We calculated the substitution energy and maximum atomic spin moment of 10 point defects in crystals that contain tin with PBE, using VASP 6.6.1, and collect the results in the table below.

| crystal | crystal structure | defect | substitution energy (eV) | max. spin moment of an atom (μB) |
|---|---|---|---|---|
| BaSnO3 | cubic perovskite | V-doped, cell of 40 atoms | -1.90 | 0.9 |
| SnO2 | P4_2/mnm | V-doped, cell of 24 atoms | -1.69 | 1.0 |
| Sn2SeS3 | Ima2 | Fe-doped, cell of 24 atoms | 0.68 | 1.7 |
| SnSiO4 | P2 | Sb-doped, cell of 36 atoms | 1.28 | 0.2 |
| MgZnSn4O10 | Amm2 | Ga-doped, cell of 48 atoms | 1.34 | 0.1 |
| Ba2SnO4 | I4/mmm | Ga-doped, cell of 35 atoms | 1.56 | 0.1 |
| Mg2SnS4 | Pnma | Au-doped, cell of 28 atoms | 3.91 | 0.3 |
| HfSi2SnO8 | Cmm2 | N-doped, cell of 24 atoms | 4.50 | 0.6 |
| Mg4GeSnO8 | P3m1 | Ag-doped, cell of 28 atoms | 5.98 | 0.4 |
| TiMn2SnO6 | R3 | Bi-doped, cell of 40 atoms | 6.13 | 4.4 |

Across the crystals listed, the maximum atomic spin moment gives no reliable indication of the substitution energy. Among the crystals considered, Bi-doped TiMn2SnO6 has the highest substitution energy (6.13 eV), whereas V-doped BaSnO3 has the lowest substitution energy (-1.90 eV). Only neutral defects are considered here, and the energies assume that atoms are exchanged with the pure elements.